**Point defects in crystals that contain silicon: change in volume per atom and distance to the site's neighbours**

Using tblite 0.8.0 with GFN1-xTB, we calculated the change in volume per atom and distance to the site's neighbours of 16 point defects in crystals that contain silicon. Here are the numbers.

```
crystal     crystal structure                                               defect  change in volume (%)  mean distance to neighbours (Å)
Si4Ge2SnC3                 Cm                                              16.7% B                  1.21                            1.987
Si5Ge6Sn                 P3m1                                              4.17% C                 −4.01                            2.063
Si5PbC6                  P3m1                           Ga-doped, cell of 36 atoms                  0.86                            2.131
Si3Sn5                  P-43m                            B-doped, cell of 32 atoms                 −3.53                            2.270
Si7Ge5                     Cm                           Al-doped, cell of 24 atoms                  1.03                            2.469
Si3Ge5                     Cm                            P-doped, cell of 32 atoms                 −0.79                            2.482
SiGe3Sn4                 P3m1                           Ag-doped, cell of 32 atoms                 −1.40                            2.487
Si5Ge3                     Pm                                             16.7% As                 −1.53                            2.496
Si3Ge3Sn2                P3m1   16.7% Al, −1.5% biaxial strain in the (0001) plane                  0.52                            2.510
Si5Sn3                   P3m1                                             16.7% Al                 −1.83                            2.516
Si5Sn                    P3m1                                                5% Ga                  1.04                            2.524
SiGe5                      Cm  11.1% Ga, +1.5% biaxial strain in the (11-20) plane                  0.15                            2.545
SiGe5Sn2                 P3m1                                                 5% P                 −0.61                            2.557
CoSi                    P2_13                           Bi-doped, cell of 32 atoms                  2.10                            2.673
SiGe4Sn                  P3m1                           In-doped, cell of 24 atoms                 −1.45                            2.674
SiGe3                    P3m1                           In-doped, cell of 36 atoms                  0.33                            2.707
```

The change in volume per atom does not follow the distance to the site's neighbours in any obvious way here. With distances to the site's neighbours of 2.673 Å and 2.674 Å, Bi-doped CoSi and In-doped SiGe4Sn are almost level, but the change in volume per atom separates them clearly: 2.10 % against −1.45 %.